**Log entry, crystals that contain sulfur: band gap and mean nearest-neighbour distance**

Below are calculated band gap and mean nearest-neighbour distance for 15 crystals that contain sulfur. The method throughout is PBEsol, and the code is VASP 6.6.1. Unlike the other columns, the mean atomic mass is simply worked out from the formula.

| crystal | band gap (eV) | mean nearest-neighbour distance (Å) | mean atomic mass (u) |
|---|---|---|---|
| AlTlSeS (R3m) | 0.000 | 2.6683 | 85.60 |
| Sn5Te2S3 (R-3m) | 0.000 | 2.9561 | 94.49 |
| Cd2Sn2TeS3 (Pmmm) | 0.000 | 2.8029 | 85.75 |
| ZnHgS2 (P4/mmm) | 0.000 | 2.6107 | 82.52 |
| Cd5TeSe2S2 (Imm2) | 0.251 | 2.5874 | 91.17 |
| Pb5TeS4 (I-4m2) | 0.384 | 2.8591 | 129.18 |
| CdSnS2 (P3m1) | 0.830 | 2.5950 | 73.81 |
| MgMnCd2S4 (Pm) | 0.907 | 2.4326 | 54.04 |
| La8Se3S3N4 (Pm) | 0.929 | 2.5698 | 83.36 |
| Mg5ZnHg2Se4S4 (Imm2) | 1.259 | 2.4611 | 64.51 |
| MgZn2Cd3Se2S4 (P3m1) | 1.290 | 2.4384 | 64.87 |
| CaZn2Cd3S6 (P3m1) | 1.378 | 2.4362 | 58.37 |
| BaSrS3 (I4_1md) | 1.386 | 2.6441 | 64.23 |
| Mg6TeSe3S2 (Pm) | 1.702 | 2.5148 | 47.87 |
| Na6S2ClO8F (Fm-3m) | 4.822 | 1.8541 | 21.36 |

There is a rough trend in the table: a larger mean nearest-neighbour distance mostly comes with a higher mean atomic mass. An exception to watch for is BaSrS3. Its mean nearest-neighbour distance of 2.6441 Å is above the 2.5698 Å of La8Se3S3N4, and still its mean atomic mass (64.23 u) is lower than that of La8Se3S3N4 (83.36 u). We see the same kind of break with AlTlSeS and Cd5TeSe2S2 too. For mean nearest-neighbour distance, AlTlSeS has 2.6683 Å and Cd5TeSe2S2 has 2.5874 Å, so the mean nearest-neighbour distance of AlTlSeS is larger. For mean atomic mass, however, AlTlSeS has 85.60 u and Cd5TeSe2S2 has 91.17 u, which means the mean atomic mass of AlTlSeS is lower. The largest mean nearest-neighbour distance belongs to Sn5Te2S3, with 2.9561 Å, and the smallest mean nearest-neighbour distance to Na6S2ClO8F, with 1.8541 Å.